For 10 crystals of the CdI2 type, basal-plane product of resistivity and mean free path, bulk modulus and lattice parameter c were calculated with PBEsol in VASP 6.6.1. The table sums up what came out.

```
crystal	basal-plane product of resistivity and mean free path (×10⁻¹⁶ Ω m²)	bulk modulus (GPa)	c (Å)
NbTe2	12.69	41	6.6787
CaSi2	26.21	63	4.8316
Ag2O	10.21	125	4.9667
Nb2Ge	10.98	160	5.5657
Nb2Si	10.13	162	5.3526
Ta2Nb	5.49	201	2.8385
Co2Cu	6.43	207	6.1081
Cu2Ir	7.51	232	6.2762
NbMo2	6.95	249	2.7607
NbRe2	5.41	320	2.7322
```

In most cases a higher bulk modulus goes along with a smaller basal-plane product of resistivity and mean free path. Cu2Ir goes against this: its bulk modulus is higher than that of Ta2Nb (232 GPa against 201 GPa), yet its basal-plane product of resistivity and mean free path is larger (7.51 ×10⁻¹⁶ Ω m² against 5.49 ×10⁻¹⁶ Ω m²). NbRe2 comes out on top for bulk modulus with 320 GPa, while NbTe2 sits at the bottom with 41 GPa.